Films with (10-10) faces that contain silver, computed surface energy and work function

This table holds calculated surface energy and work function for 7 films with (10-10) faces that contain silver. The calculations used r2SCAN as implemented in GPAW.

| crystal | crystal structure | film | surface energy (J/m²) | work function (eV) |
|---|---|---|---|---|
| InAgO2(10-10) | R-3m | 5.7 Å | 1.4 | 5.59 |
| Ag2Au7(10-10) | P-31m | 8.6 Å | 1.0 | 4.67 |
| SrAg4Sb2(10-10) | R-3m | 6.8 Å | 0.9 | 4.27 |
| MgAl2AgAu2(10-10) | P-3m1 | 15.5 Å | 1.2 | 4.65 |
| InAg3(10-10) | P-3m1 | 10.4 Å | 0.5 | 4.13 |
| ScAgGe(10-10) | P-62m | 7.9 Å | 1.4 | 3.73 |
| Cu2Ag(10-10) | P-3m1 | 7.0 Å | 1.3 | 4.46 |

The work function and the surface energy show no consistent connection here.